## Crystals of space group P-43m that contain chlorine: minimum direct gap and lattice parameter a

Listed below are 6 crystals of space group P-43m that contain chlorine with their minimum direct gap and lattice parameter a, as obtained from r2SCAN calculations in GPAW.

| crystal | minimum direct gap (eV) | a (Å) |
|---|---|---|
| Sr4Cl5F3 | 5.8 | 6.639 |
| Ca4Cl5F3 | 5.8 | 6.327 |
| Mg4Cl5F3 | 4.3 | 5.890 |
| Cu4I3Cl | 1.3 | 5.895 |
| Cu4ICl3 | 1.0 | 5.549 |
| Cu3AgCl4 | 0.8 | 5.527 |

- Among the listed crystals, the lattice parameter a of Sr4Cl5F3 is largest and that of Cu3AgCl4 is smallest, with 6.639 Å and 5.527 Å respectively.
- For most crystals in the table, a larger minimum direct gap is accompanied by a larger lattice parameter a.
- One deviation is found for Mg4Cl5F3 and Cu4I3Cl. The minimum direct gap is 4.3 eV for Mg4Cl5F3 and 1.3 eV for Cu4I3Cl, while the lattice parameter a is 5.890 Å and 5.895 Å, so the lattice parameter a of Mg4Cl5F3 is smaller despite its larger minimum direct gap.
- Of the crystals listed, 3 contain fluorine. Their mean lattice parameter a is 6.285 Å, against 5.657 Å for the remaining entries.